## Table of band gap, ionisation energy, electron affinity and surface energy, films with (110) faces that contain nitrogen

Calculated values (PBEsol, the unnamed code) of the band gap, ionisation energy, electron affinity and surface energy are tabulated for 9 films with (110) faces that contain nitrogen.

| crystal | crystal structure | film | band gap (eV) | ionisation energy (eV) | electron affinity (eV) | surface energy (J/m²) |
|---|---|---|---|---|---|---|
| Sc3In2N5(110) | C2/m | 9.1 Å | 0.7 | 4.03 | 3.29 | 2.3 |
| YSc3InN5(110) | I4mm | 6.9 Å | 0.9 | 3.58 | 2.73 | 1.1 |
| GaAlN2(110) | P4/mmm | 8.3 Å | 1.0 | 4.40 | 3.42 | 1.2 |
| Ga3AsN2(110) | Cmc2_1 | 10.3 Å | 1.2 | 5.42 | 4.25 | 0.9 |
| GaN(110) | zinc blende | 11.1 Å | 1.6 | 5.82 | 4.26 | 1.9 |
| AlN(110) | zinc blende | 4.6 Å | 1.6 | 5.22 | 3.60 | 2.5 |
| Li4HN(110) | I4_1/a | 8.5 Å | 1.9 | 3.52 | 1.62 | 0.9 |
| La2SeNF(110) | C2/m | 15.1 Å | 2.1 | 4.38 | 2.30 | 0.9 |
| LiGe2N3(110) | Cmc2_1 | 4.8 Å | 2.2 | 5.45 | 3.29 | 1.5 |

As a rule, the electron affinity rises with the ionisation energy in this table. LiGe2N3(110) and AlN(110) run against this. LiGe2N3(110) has the higher ionisation energy (5.45 eV against 5.22 eV), but its electron affinity, 3.29 eV, is smaller than the 3.60 eV of AlN(110).